### Calculated electron affinity, minimum direct gap and ionisation energy of films with (11-20) faces that contain sulfur

Below are 12 films with (11-20) faces that contain sulfur with their electron affinity, minimum direct gap and ionisation energy. The values come from calculations with r2SCAN, run in VASP. The structures come from an earlier relaxation with PBE.

| crystal | crystal structure | film | electron affinity (eV) | minimum direct gap (eV) | ionisation energy (eV) |
|---|---|---|---|---|---|
| MgCdS2(11-20) | P3m1 | 8.2 Å | 3.69 | 2.93 | 6.6 |
| ZnS(11-20) | R3m | 7.7 Å | 3.37 | 3.09 | 6.5 |
| Zn2SeS(11-20) | R3m | 7.9 Å | 3.60 | 2.60 | 6.2 |
| Cd2TeS(11-20) | – | 8 Å, Te at the surface | 3.73 | 2.24 | 6.0 |
| Cd2SeS(11-20) | R-3m | 4.0 Å | 4.21 | 1.38 | 5.6 |
| Ca2Zn2SeS3(11-20) | P3m1 | 6.3 Å | 2.56 | 2.89 | 5.4 |
| Pb3Se2S(11-20) | P-3m1 | 4.3 Å | 3.10 | 2.09 | 5.0 |
| Pb2SeS(11-20) | R-3m | 8.6 Å | 3.33 | 1.62 | 4.9 |
| Pb5SeS4(11-20) | R-3m | 8.6 Å | 3.25 | 1.66 | 4.9 |
| SnPb2SeS2(11-20) | P3m1 | 4.3 Å | 3.16 | 1.81 | 4.8 |
| Al2CS(11-20) | R3m | 8.6 Å | 3.86 | 1.07 | 4.7 |
| KYS2(11-20) | R-3m | 6.1 Å | 2.27 | 2.19 | 4.5 |

The minimum direct gap is largest for ZnS(11-20) (3.09 eV) and smallest for Al2CS(11-20) (1.07 eV). The ionisation energy and the minimum direct gap tend to rise together. A higher ionisation energy mostly goes with a larger minimum direct gap. Cd2SeS(11-20) is an exception. Its ionisation energy is higher than that of KYS2(11-20) (5.6 eV against 4.5 eV). But its minimum direct gap is smaller: 1.38 eV against 2.19 eV.